# Calculated minimum direct gaps for crystals that contain silicon

Calculations with G0W0@PBEsol in VASP 6.6.1 gave the minimum direct gaps of the 11 crystals that contain silicon listed here. The geometries had been relaxed with a different method, PBE, prior to these calculations. Unlike the other columns, the mean atomic mass was obtained from the formula alone.

```
crystal           minimum direct gap (eV)  mean atomic mass (u)
Si7Sn (P-43m)                       0.618                 39.41
NiSi3P4 (I-42m)                     0.760                 33.36
SiPbO3 (R32)                        1.299                 56.66
Si5PbC6 (P3m1)                      1.701                 34.97
ZnSiN2 (P3m1)                       1.757                 30.37
TiSiO4 (Cmmm)                       2.892                 23.32
Zr2HfSiO8 (Pmm2)                    2.905                 43.08
Si3SnC4 (P3m1)                      3.376                 31.38
TiSiO4 (P-42_1m)                    3.421                 23.32
Si3GeO8 (Cmmm)                      6.224                 23.74
MgSiO3 (R-3)                        8.428                 20.08
```

Crystals with a higher mean atomic mass mostly had a smaller minimum direct gap. Against this tendency, the minimum direct gap of Zr2HfSiO8 (2.905 eV) was larger than that of NiSi3P4 (0.760 eV), even though its mean atomic mass was higher (43.08 u against 33.36 u). MgSiO3 had the largest minimum direct gap in the table (8.428 eV), and Si7Sn had the smallest minimum direct gap (0.618 eV).